**Net spin moments per atom of crystals of space group P4/mmm that contain platinum**

This table covers 9 crystals of space group P4/mmm that contain platinum. Their net spin moments per atom were calculated in GPAW at the PBEsol level. No calculation is needed for the mean atomic mass, which the formula fixes.

\begin{tabular}{lrr}
\hline
crystal & net moment per atom (μB) & mean atomic mass (u) \\
\hline
FeCo2Pt & 1.60 & 92.2 \\
MnFePt2 & 0.00 & 125.2 \\
Co7Pd6Pt & 1.12 & 89.0 \\
Fe4Co3Pt & 2.06 & 74.4 \\
Fe5Co2Ni2Pt & 1.87 & 71.0 \\
Co2Pd5Pt & 0.75 & 105.6 \\
FeCoNiPt & 1.38 & 92.1 \\
CrFePt2 & 0.00 & 124.5 \\
Fe6CoPt5 & 1.66 & 114.1 \\
\hline
\end{tabular}

On the whole, entries whose mean atomic mass is higher show a smaller net spin moment per atom. Compare Fe6CoPt5 and Co7Pd6Pt: Fe6CoPt5 has the higher mean atomic mass, 114.1 u against 89.0 u, yet its net spin moment per atom of 1.66 μB is larger than the 1.12 μB found for Co7Pd6Pt.